Here are volume per atom and density for 14 crystals of three elements. The calculations used optB88-vdW and were carried out in CP2K. Mean atomic masses were not calculated by the method. They are taken from the formula.

| crystal | volume per atom (Å³) | mean atomic mass (u) | density (g/cm³) |
|---|---|---|---|
| Sn2TeS (P4/mmm) | 30.586 | 99.27 | 5.39 |
| Na6TeC (P-6m2) | 25.333 | 34.69 | 2.27 |
| Hf3TiSe8 (C2/m) | 24.701 | 101.26 | 6.81 |
| HfSeS (P2/m) | 24.053 | 96.51 | 6.66 |
| Sc2TeSe (R-3m) | 23.069 | 74.12 | 5.34 |
| TaWSe4 (P-6m2) | 22.248 | 113.45 | 8.47 |
| Ge2SeS3 (P3m1) | 21.191 | 53.40 | 4.18 |
| AlB7As8 (Pmm2) | 19.835 | 43.88 | 3.67 |
| TaNbS4 (P-3m1) | 19.713 | 67.02 | 5.64 |
| GePb4C5 (R3m) | 17.625 | 96.15 | 9.06 |
| HfSn3O6 (P4/mmm) | 14.078 | 63.06 | 7.44 |
| Al2NiPt (P4/mmm) | 13.434 | 76.93 | 9.51 |
| Sc2CN (P4/mmm) | 12.074 | 28.98 | 3.99 |
| SiCN2 (Pmn2_1) | 9.066 | 17.03 | 3.12 |

Where the mean atomic mass is higher, the density is usually higher too. Sn2TeS and HfSn3O6 are one exception to this. The mean atomic mass of Sn2TeS is higher (99.27 u against 63.06 u). Its density is lower (5.39 g/cm³ against 7.44 g/cm³). Sn2TeS is less dense than HfSn3O6 despite heavier atoms. The reason is volume. Each atom of Sn2TeS occupies 30.586 Å³, and each atom of HfSn3O6 occupies 14.078 Å³. The tendency also fails for Hf3TiSe8 and Al2NiPt. Hf3TiSe8 has the higher mean atomic mass of the two, with 101.26 u compared to 76.93 u. Its density of 6.81 g/cm³ is nevertheless lower than the 9.51 g/cm³ of Al2NiPt. Density equals mean atomic mass over volume per atom. The atoms of Hf3TiSe8 are heavier than those of Al2NiPt. They also take up more room, at 24.701 Å³ against 13.434 Å³. The volume wins, so Hf3TiSe8 is the less dense crystal. The density ranges from 2.27 g/cm³ for Na6TeC to 9.51 g/cm³ for Al2NiPt.